**Films with (10-10) faces: mean nearest-neighbour distance and work function**

The numbers below are calculated, not measured. They give mean nearest-neighbour distance and work function for 12 films with (10-10) faces, from PBEsol runs in SIESTA.

| crystal | crystal structure | film | mean nearest-neighbour distance (Å) | work function (eV) |
|---|---|---|---|---|
| ZrHf3(10-10) | – | 11 Å, Zr at the surface | 3.09 | 3.19 |
| Hf(10-10) | – | 11 Å, Hf at the surface | 3.06 | 3.51 |
| Sc2Pb(10-10) | – | 9 Å, Sc at the surface | 2.99 | 3.31 |
| Al2In(10-10) | CdI2 type | 13.3 Å | 2.85 | 3.84 |
| GeSn(10-10) | NiAs type | 10.0 Å | 2.82 | 4.02 |
| PtBi(10-10) | NiAs type | 15.1 Å | 2.79 | 4.05 |
| AuSn(10-10) | NiAs type | 3.8 Å | 2.78 | 4.31 |
| TiCuSb(10-10) | P6_3/mmc | 7.8 Å | 2.65 | 4.32 |
| Zn(10-10) | – | 11 Å, Zn at the surface | 2.59 | 4.25 |
| Ge3Sn3Cl2(10-10) | – | 11 Å, H-capped, Cl at the surface | 2.43 | 5.68 |
| CoNiAs2(10-10) | P-3m1 | 9.4 Å | 2.33 | 4.87 |
| SiC(10-10) | NiAs type | 12.4 Å | 2.01 | 5.82 |

For mean nearest-neighbour distance, ZrHf3(10-10) is at the top with 3.09 Å. SiC(10-10) is at the bottom with 2.01 Å. There is a rough inverse trend. A larger mean nearest-neighbour distance mostly comes with a smaller work function. Sc2Pb(10-10) and Hf(10-10) are a counterexample. With 3.06 Å against 2.99 Å, Hf(10-10) has the larger mean nearest-neighbour distance. But its work function is larger: 3.51 eV, against 3.31 eV for Sc2Pb(10-10).